Density of states near the Fermi level, mean nearest-neighbour distance and density of crystals that contain niobium from calculation

Below are 6 crystals that contain niobium. For each one, VASP 6.6.1 calculations at the MS0 level give the density of states near the Fermi level, mean nearest-neighbour distance and density shown.

```
crystal             DOS within 0.2 eV of the Fermi level (states/eV per atom)  mean nearest-neighbour distance (Å)  density (g/cm³)
NbWSiC (Pmm2)                                                           0.419                               2.3041             9.76
NbRu3 (P6_3/mmc)                                                        1.350                               2.6965            11.42
NbRh3 (Cu3Au type)                                                      0.429                               2.7254            11.65
Nb4CN3 (Cmmm)                                                           0.359                               2.1752             8.15
NbMo3 (Fm-3m)                                                           0.529                               2.7516             9.86
TaNbC2 (P-6m2)                                                          0.372                               2.2273            11.18
```

The density of states near the Fermi level ranges from 0.359 states/eV per atom for Nb4CN3 up to 1.350 states/eV per atom for NbRu3. As the density of states near the Fermi level rises, the mean nearest-neighbour distance tends to rise too. NbRu3 does not fit this tendency: its density of states near the Fermi level is higher than that of NbRh3 (1.350 states/eV per atom against 0.429 states/eV per atom), yet its mean nearest-neighbour distance is smaller, 2.6965 Å against 2.7254 Å. The mean density of states near the Fermi level is 0.383 states/eV per atom for the 3 crystals that contain carbon and 0.769 states/eV per atom for the rest.